# Values of change in volume per atom, substitution energy and density of states near the Fermi level for bismuth-doped crystals

Here 7 bismuth-doped crystals are listed with change in volume per atom, substitution energy and density of states near the Fermi level. These values were calculated in the unnamed code with PBE.

| crystal | crystal structure | defect | change in volume (%) | substitution energy (eV) | DOS within 0.4 eV of the Fermi level (states/eV per atom) |
|---|---|---|---|---|---|
| FeSb3 | Im-3 | Bi-doped, cell of 32 atoms | 0.60 | 0.37 | 0.732 |
| Si3Sn | C2/m | Bi-doped, cell of 32 atoms | 0.73 | 0.76 | 0.228 |
| Ga4FeAgSe8 | C2 | Bi-doped, cell of 28 atoms | 2.25 | 1.11 | 0.317 |
| Ta2SiGe | Imm2 | Bi-doped, cell of 32 atoms | 2.37 | 2.60 | 0.441 |
| NbN | NiAs type | Bi-doped, cell of 36 atoms | 2.66 | 6.35 | 0.248 |
| SiGe6C | P3m1 | Bi-doped, cell of 32 atoms | 3.03 | 1.41 | 0.145 |
| VSi2 | P6_422 | Bi-doped, cell of 27 atoms | 4.45 | 3.62 | 0.485 |

Of the crystals in the table, Bi-doped FeSb3 has the highest density of states near the Fermi level, at 0.732 states/eV per atom. The lowest density of states near the Fermi level belongs to Bi-doped SiGe6C, at 0.145 states/eV per atom. In this table the change in volume per atom and the density of states near the Fermi level show no clear relation.